This table holds calculated values of density and mean nearest-neighbour distance for 9 crystals that contain antimony. The calculations used AM05 and were run in VASP 6.6.1.

| crystal | structure | density (g/cm³) | mean nearest-neighbour distance (Å) |
|---|---|---|---|
| InBSb2 | R3m | 5.960 | 2.428 |
| FeNiSb | half-Heusler | 8.236 | 2.492 |
| MnNiSb | half-Heusler | 7.962 | 2.517 |
| In5Sb4N | R3m | 5.777 | 2.628 |
| Ga2In4Sb3As3 | P3m1 | 5.535 | 2.640 |
| In5Sb4P | R3m | 5.495 | 2.743 |
| In5Sb4As | R3m | 5.604 | 2.773 |
| Li3Sb | P4/mmm | 3.281 | 2.936 |
| KLi2Sb | Heusler | 3.157 | 3.102 |

The density is highest for FeNiSb at 8.236 g/cm³ and lowest for KLi2Sb at 3.157 g/cm³. As the mean nearest-neighbour distance grows, the density tends to fall, though not in every case. Compare FeNiSb and InBSb2: the mean nearest-neighbour distance is 2.492 Å for FeNiSb and 2.428 Å for InBSb2, while the density is 8.236 g/cm³ and 5.960 g/cm³. Against the tendency, the density of FeNiSb is higher.